Calculations with MS2 in GPAW give the minimum direct gaps of the 18 crystals of two elements listed below. Before these calculations, all structures were relaxed with a different method, r2SCAN. Unlike the other columns, the mean atomic mass comes from the chemical formula, not from the calculations.

```
crystal               minimum direct gap (eV)  mean atomic mass (u)
LiCl (rock salt)                          7.2                 21.20
CO2 (P6_422)                              7.2                 14.67
BN (rock salt)                            6.3                 12.41
AlN (P4_2/mnm)                            4.2                 20.49
Li2Se (antifluorite)                      4.2                 30.95
GaN (rock salt)                           2.8                 41.87
SiGe (zinc blende)                        2.6                 50.36
Ge3N4 (P6_3/m)                            2.4                 39.13
FeS2 (Pnnm)                               2.1                 39.99
Bi2O3 (P-3m1)                             1.5                 93.19
FeSe2 (Pnnm)                              1.5                 71.26
FeTe2 (Pnnm)                              0.9                103.68
Na3Sb (P6_3/mmc)                          0.9                 47.68
Si7C (I-42m)                              0.8                 26.08
K3Sb (P6_3/mmc)                           0.8                 59.76
PtS (P4_2/mmc)                            0.7                113.57
Ge3P4 (P-43m)                             0.6                 48.83
Si5Sn (P-6m2)                             0.6                 43.19
```

As a rule, though not without exceptions, a higher mean atomic mass goes with a smaller minimum direct gap in this table. Compare SiGe with Si7C: a higher mean atomic mass for SiGe (50.36 u against 26.08 u) comes with a larger minimum direct gap (2.6 eV against 0.8 eV). Bi2O3 and Si5Sn also break the trend. The mean atomic mass of Bi2O3 is higher (93.19 u vs. 43.19 u), but its minimum direct gap is larger (1.5 eV vs. 0.6 eV). Changing one element down its group gives the series FeS2 2.1 eV, FeSe2 1.5 eV, FeTe2 0.9 eV, in which the minimum direct gap falls at each step.